# Crystals of two elements: Drude plasma energy and volume per atom

Here we collect calculated Drude plasma energy and volume per atom for 9 crystals of two elements. The calculations used LAK and were run in VASP. The mean atomic mass in the table is not a result of the calculations. It follows directly from the formula.

| crystal | structure | mean atomic mass (u) | Drude plasma energy (eV) | volume per atom (Å³) |
|---|---|---|---|---|
| TiH2 | I4/mmm | 16.63 | 3.19 | 7.29 |
| OsSi | CsCl type | 109.16 | 6.11 | 12.78 |
| NbC | rock salt | 52.46 | 7.61 | 11.48 |
| IrRu | WC type | 146.64 | 8.01 | 14.33 |
| TiFe | CsCl type | 51.86 | 3.16 | 13.31 |
| TiH2 | fluorite | 16.63 | 2.87 | 7.32 |
| VRe | CsCl type | 118.58 | 4.68 | 14.21 |
| RuSi | CsCl type | 64.58 | 5.95 | 12.58 |
| AlCo | CsCl type | 42.96 | 3.41 | 11.55 |

The mean atomic mass and the Drude plasma energy tend to go together in this table: a higher mean atomic mass usually comes with a higher Drude plasma energy. The trend does not hold for VRe and NbC. The mean atomic mass is 118.58 u for VRe and 52.46 u for NbC, while the Drude plasma energy is 4.68 eV and 7.61 eV respectively, so the Drude plasma energy of VRe is lower. NbC and TiFe have nearly the same mean atomic mass (52.46 u and 51.86 u) but clearly different Drude plasma energies: 7.61 eV and 3.16 eV. The Drude plasma energy is highest for IrRu (8.01 eV) and lowest for TiH2 (fluorite) (2.87 eV).